**Crystals that contain iodine, minimum direct gaps**

Calculated minimum direct gaps of 10 crystals that contain iodine are given below. Method: LDA. Program: GPAW. Before these calculations, all structures had been relaxed with rVV10. Mean atomic masses are taken from the formulas, not from the calculations.

| crystal | structure | mean atomic mass (u) | minimum direct gap (eV) |
|---|---|---|---|
| LuPbAsI2 | P-6m2 | 142.18 | 0.84 |
| YPbAsI2 | P-6m2 | 124.97 | 0.66 |
| ScPbAsI2 | P-6m2 | 116.18 | 0.89 |
| Ge3SnI8 | R-3m | 112.65 | 1.67 |
| InBiI2Br4 | P1 | 112.15 | 1.86 |
| Ga2PI | P3m1 | 74.33 | 0.62 |
| H3CI | P2_1/c | 28.39 | 3.17 |
| PbH9C3I | P2_1/m | 27.09 | 2.84 |
| SnH9C3I | P2_1/m | 20.77 | 3.53 |
| GeH9C3I | P2_1/m | 17.47 | 3.84 |

Minimum direct gap ranges from 0.62 eV for Ga2PI to 3.84 eV for GeH9C3I. As a tendency, minimum direct gap is smaller in crystals whose mean atomic mass is higher. Against the tendency: mean atomic mass 116.18 u for ScPbAsI2 and 74.33 u for Ga2PI, minimum direct gap 0.89 eV and 0.62 eV. The minimum direct gap of ScPbAsI2 is thus larger despite its higher mean atomic mass. The 4 crystals that contain carbon have a mean minimum direct gap of 3.34 eV, the others one of 1.09 eV. The series GeH9C3I 3.84 eV, SnH9C3I 3.53 eV, PbH9C3I 2.84 eV replaces one element by the next below it in its group. The minimum direct gap falls at each step.